Calculated values of volume per atom, density and net spin moment per atom for 7 crystals that contain sulfur follow. All runs used PBEsol in VASP.

| crystal | volume per atom (Å³) | density (g/cm³) | net moment per atom (μB) |
|---|---|---|---|
| VZnCu2S4 (I-4) | 17.9 | 4.3 | 0.125 |
| Zr2HfVS8 (Amm2) | 22.5 | 4.1 | 0.083 |
| Mn2NiS4 (spinel) | 14.9 | 4.7 | 0.655 |
| CaMn2S3 (P-3m1) | 18.2 | 3.7 | 1.604 |
| ZrHfVS6 (P3m1) | 19.2 | 4.9 | 0.178 |
| BaCoSO (Cmcm) | 18.3 | 5.5 | 0.707 |
| CrCuSO (Pm) | 12.6 | 5.4 | 0.000 |

The highest density belongs to BaCoSO, the lowest to CaMn2S3. Across these entries, density and volume per atom vary without a clear connection. For mass in u and volume per atom in Å³, density in g/cm³ is 1.6605 times the mean atomic mass divided by the volume per atom. The calculations say nothing about whether all of these crystals can be made. Some have been described only on paper.